The table reports formation energy, mean nearest-neighbour distance and density for 14 crystals that contain antimony. These values were not measured but calculated, with LDA in VASP. Unlike the other quantities, the mean atomic mass was not calculated but derived from the formula.

```
crystal             formation energy (eV/atom)  mean atomic mass (u)  mean nearest-neighbour distance (Å)  density (g/cm³)
B4SbN3 (P-6m2)                            1.08                    26                               1.7174            3.543
Ga4B2Sb3As3 (P3m1)                        0.20                    74                               2.3643            5.629
Ag2AuSb3 (Amm2)                           0.16                   130                               2.8729            9.885
B3SbAs2 (Imm2)                            0.14                    51                               2.0816            5.720
In4Sb2AsN (R3m)                           0.11                    99                               2.4919            6.081
Ga3In2BSb6 (P3m1)                         0.10                    98                               2.5667            5.837
AlGa2Sb4As (P-4m2)                        0.06                    91                               2.6539            5.141
AlGa4Sb5 (R3m)                           -0.12                    91                               2.6258            5.423
Ga3In2Sb2As3 (R3m)                       -0.12                    91                               2.5456            5.669
Ge2Sb2Se3S2 (Cm)                         -0.25                    77                               2.5888            5.412
V6SbN2 (P312)                            -0.45                    51                               2.0471            6.589
AgSbI4 (P3m1)                            -0.46                   123                               3.0019            6.395
B6SbN5 (P-62m)                           -0.52                    21                               1.5296            3.417
AlGa3SbN3 (P3m1)                         -0.70                    50                               2.0116            5.712
```

Values of the mean nearest-neighbour distance range from 1.5296 Å for B6SbN5 to 3.0019 Å for AgSbI4. In most cases, the mean atomic mass is higher where the mean nearest-neighbour distance is larger. Counter to the trend, AlGa2Sb4As shows a mean atomic mass of 91 u, which is lower than the 99 u found for In4Sb2AsN, even though AlGa2Sb4As has the larger mean nearest-neighbour distance (2.6539 Å against 2.4919 Å). The tendency is also broken by AlGa4Sb5 and Ga3In2BSb6. The mean nearest-neighbour distance of AlGa4Sb5 (2.6258 Å) is larger than that of Ga3In2BSb6 (2.5667 Å), but the mean atomic mass of AlGa4Sb5 (91 u) is lower than the 98 u reported for Ga3In2BSb6.